Listed: 7 point defects in crystals that contain nitrogen, with their change in volume per atom, density of states near the Fermi level and distance to the site's neighbours from PBEsol calculations in VASP.

| crystal | crystal structure | defect | change in volume (%) | DOS within 0.4 eV of the Fermi level (states/eV per atom) | mean distance to neighbours (Å) |
|---|---|---|---|---|---|
| ZrTiN2 | R-3m | 25% W | -2.356 | 0.410 | 2.158 |
| Ti5NbC3N3 | Cm | 11.1% Se | 4.363 | 0.348 | 2.401 |
| Zr4TiCN4 | Immm | 12.5% O | 0.338 | 0.330 | 2.338 |
| HfN | rock salt | Gd-doped, cell of 32 atoms | 1.528 | 0.292 | 2.334 |
| ZrWN2 | P-6m2 | 25% Sn | 1.382 | 0.401 | 2.097 |
| TiMoN2 | P-6m2 | 12.5% Sn | 2.080 | 0.483 | 2.084 |
| TiN | NiAs type | Cl-doped, cell of 36 atoms | 3.074 | 0.410 | 2.289 |

Of all entries, TiMoN2 with 12.5% Sn has the highest density of states near the Fermi level and Gd-doped HfN the lowest: 0.483 states/eV per atom and 0.292 states/eV per atom. Crystals with a larger distance to the site's neighbours mostly have a lower density of states near the Fermi level. An exception: the distance to the site's neighbours of Ti5NbC3N3 with 11.1% Se is larger than that of Gd-doped HfN (2.401 Å against 2.334 Å), but its density of states near the Fermi level is higher (0.348 states/eV per atom against 0.292 states/eV per atom).